Work function and density of states near the Fermi level of films that contain nickel: calculated values

For 7 films that contain nickel, I calculated the work function and density of states near the Fermi level with PBEsol in CP2K. The results are in the table below. The calculations used crystal structures that had previously been relaxed with r2SCAN.

| crystal | crystal structure | film | work function (eV) | DOS within 0.2 eV of the Fermi level (states/eV per atom) |
|---|---|---|---|---|
| Nb2Ni(100) | I4/mcm | 6.2 Å | 3.67 | 1.48 |
| YNi2B2C(100) | I4/mmm | 5.3 Å | 4.19 | 0.51 |
| Ti2NiIrSi2(100) | Pmn2_1 | 5.6 Å | 4.62 | 1.05 |
| Co2NiSi6(11-20) | P-3m1 | 3.8 Å | 4.85 | 0.53 |
| Ta2Ni3(110) | P4/nmm | 8.9 Å | 4.91 | 0.63 |
| CoNiSi4(100) | Pmmn | 7.5 Å | 5.09 | 0.44 |
| NiIrSi4(11-20) | R-3m | 7.8 Å | 5.12 | 0.40 |

The density of states near the Fermi level and the work function tend to move in opposite directions: crystals with a higher density of states near the Fermi level mostly show a smaller work function. An exception can be seen in Ta2Ni3(110), whose density of states near the Fermi level (0.63 states/eV per atom) is higher than that of YNi2B2C(100) (0.51 states/eV per atom), while its work function (4.91 eV) is larger than that of YNi2B2C(100) (4.19 eV). The highest density of states near the Fermi level belongs to Nb2Ni(100) (1.48 states/eV per atom), and the lowest density of states near the Fermi level to NiIrSi4(11-20) (0.40 states/eV per atom).